For 10 crystals that contain sulfur, we calculated the mean nearest-neighbour distance, density and formation energy with LDA in CP2K 2026.2, and the results are listed in the table.

\begin{tabular}{lrrrr}
\hline
crystal & structure & mean nearest-neighbour distance (Å) & density (g/cm³) & formation energy (eV/atom) \\
\hline
ScAl2InS6 & Cm & 2.34 & 3.4 & -1.2805 \\
Sc2CuSeS3 & P-6m2 & 2.41 & 3.9 & -1.4208 \\
MgZnGaAgS4 & I-4 & 2.32 & 4.0 & -0.8985 \\
Zn3CdS4 & P4mm & 2.41 & 4.5 & -0.2700 \\
Ge4SnTe2S3 & I4mm & 2.59 & 5.5 & -0.2026 \\
Ge4Te2SeS & C2/m & 2.77 & 6.1 & -0.1448 \\
Mo4Se5S3 & P3m1 & 2.45 & 6.5 & -0.8325 \\
Cd5TeS4 & R-3m & 2.72 & 6.5 & -0.5092 \\
BiSbTeS2 & P2/m & 2.78 & 6.6 & -0.2182 \\
Hg4SeS3 & Cm & 2.53 & 7.9 & -0.2485 \\
\hline
\end{tabular}

If we sort the table by density, Hg4SeS3 comes out on top with 7.9 g/cm³ and ScAl2InS6 at the bottom with 3.4 g/cm³. A higher density usually goes with a larger mean nearest-neighbour distance in this table. This is a tendency, and it has exceptions. The tendency does not hold everywhere. Take Hg4SeS3 and Ge4Te2SeS: Hg4SeS3 has the higher density, 7.9 g/cm³ against 6.1 g/cm³, but its mean nearest-neighbour distance of 2.53 Å is smaller than the 2.77 Å of Ge4Te2SeS.